Calculated values of volume per atom and density are given below for 9 elemental crystals. All calculations were performed with AM05 in VASP.

| crystal | structure | volume per atom (Å³) | density (g/cm³) |
|---|---|---|---|
| Tc | hcp | 13.9 | 11.6 |
| Sn | bcc | 25.9 | 7.6 |
| Zr | bcc | 21.8 | 6.9 |
| La | hcp | 35.6 | 6.5 |
| As | Pm-3m | 19.4 | 6.4 |
| C | Pm-3m | 5.7 | 3.5 |
| Si | hcp | 13.7 | 3.4 |
| Al | fcc | 16.1 | 2.8 |
| K | bcc | 74.0 | 0.9 |

The largest volume per atom in the table is found for K (74.0 Å³), the smallest for C (5.7 Å³). Across the table, the density shows no clear dependence on the volume per atom. In g/cm³, density equals 1.6605 times the mean atomic mass in u over the volume per atom in Å³. For Tc and Si, the values of volume per atom lie close together (13.9 Å³, 13.7 Å³), whereas those of density do not (11.6 g/cm³, 3.4 g/cm³).